The following table gives ionisation energy and band gap for 10 films that contain nitrogen. These are calculated values, obtained with VASP 6.6.1 at the LDA level. The geometries used here are those obtained from an earlier relaxation with HSE06.

| crystal | crystal structure | film | ionisation energy (eV) | band gap (eV) |
|---|---|---|---|---|
| Ca2PN3(001) | Cmce | 16.8 Å | 4.455 | 2.536 |
| ZrZnN2(11-20) | P3m1 | 9.8 Å | 4.724 | 2.165 |
| SiGeN2O(010) | Cc | 5.6 Å | 6.627 | 2.104 |
| CdCN2(11-20) | R-3m | 12.3 Å | 5.286 | 2.094 |
| CdSiN2(010) | Pna2_1 | 16.7 Å | 5.918 | 1.526 |
| Zn2GaNO2(100) | Cmc2_1 | 9.6 Å | 5.906 | 1.438 |
| ScBN2(11-20) | P3m1 | 6.1 Å | 3.114 | 1.271 |
| GeN2(001) | Pa-3 | 4.7 Å | 5.472 | 1.246 |
| CdGeN2(010) | Pna2_1 | 13.7 Å | 6.029 | 0.988 |
| Mg3BN3(110) | P4/mmm | 6.5 Å | 4.188 | 0.617 |

In this table there is no clear relationship between band gap and ionisation energy. The highest ionisation energy belongs to SiGeN2O(010) (6.627 eV) and the lowest to ScBN2(11-20) (3.114 eV).